## Calculated density of states near the Fermi level, defect formation energy and maximum shift of a host atom for point defects in crystals that contain tantalum

In this exercise we look at 12 point defects in crystals that contain tantalum. Their density of states near the Fermi level, defect formation energy and maximum shift of a host atom were calculated with PBEsol, using the unnamed plane-wave code, and are listed in the table.

```
crystal    crystal structure                                               defect  DOS within 0.4 eV of the Fermi level (states/eV per atom)  defect formation energy (eV)  max. shift of a host atom (Å)
Ta2BP                   R-3m                     C interstitial, cell of 29 atoms                                                       0.35                          2.79                          0.758
TaNb3Se8                P2/m           Se vacancy (site 4 of 4), cell of 23 atoms                                                       0.64                          3.06                          0.360
HfTa2Si6                C222                     N interstitial, cell of 37 atoms                                                       0.28                          0.73                          0.299
TaCo6W                 P-6m2                     N interstitial, cell of 25 atoms                                                       0.89                          0.31                          0.205
TaNbSi2C4               P3m1    Nb-on-Si antisite (site 1 of 2), cell of 32 atoms                                                       0.36                          0.47                          0.151
TiTaCN                   R3m                         Ta vacancy, cell of 27 atoms                                                       0.27                          3.25                          0.141
TaNb2C3                 P2/m                     H interstitial, cell of 25 atoms                                                       0.31                          1.68                          0.137
TaNbW2                  P2/m                         Ta vacancy, cell of 31 atoms                                                       0.70                          3.90                          0.109
Ta2NbN3                   P3  N vacancy (next to 2 Nb and 3 Ta), cell of 35 atoms                                                       0.20                          3.53                          0.082
ZrTa5C6                P-3m1            C vacancy (site 1 of 3), cell of 47 atoms                                                       0.30                          0.67                          0.044
TiTaSi4                 Amm2                  Ti-on-Ta antisite, cell of 30 atoms                                                       0.38                         −0.99                          0.037
Ta4Nb4CN3               P3m1            N vacancy (site 1 of 3), cell of 47 atoms                                                       0.47                          3.30                          0.019
```

For the maximum shift of a host atom, the extremes are the C interstitial in Ta2BP at 0.758 Å and the N vacancy in Ta4Nb4CN3 at 0.019 Å. Comparing the defect formation energy with the maximum shift of a host atom does not reveal any clear pattern here.